**Calculated mean nearest-neighbour distance, band gap and lattice parameter b for crystals of space group Imma**

Here are 11 crystals of space group Imma with their mean nearest-neighbour distance, band gap and lattice parameter b, calculated with vdW-DF-cx using SIESTA 5.4.2.

| crystal | mean nearest-neighbour distance (Å) | band gap (eV) | b (Å) |
|---|---|---|---|
| BaZrO3 | 2.2639 | 3.084 | 8.401 |
| SrZrO3 | 2.1784 | 3.503 | 8.175 |
| LaGaO3 | 2.0672 | 3.293 | 7.778 |
| CrWO6 | 1.7376 | 0.000 | 7.175 |
| KPbBi | 3.4986 | 0.000 | 6.846 |
| K2Li2SeS | 2.7999 | 2.996 | 6.247 |
| CrFe2O4 | 1.9307 | 0.000 | 5.943 |
| MgAlGaO4 | 1.9571 | 3.722 | 5.909 |
| ZnAlGaO4 | 1.9508 | 3.101 | 5.890 |
| LaYI2O2 | 2.6429 | 3.504 | 5.714 |
| Bi2BrClO2 | 2.6027 | 2.164 | 5.584 |

Of all the crystals here, KPbBi has the largest mean nearest-neighbour distance (3.4986 Å) and CrWO6 the smallest (1.7376 Å). I can't see any clear relation between the mean nearest-neighbour distance and the lattice parameter b in this table.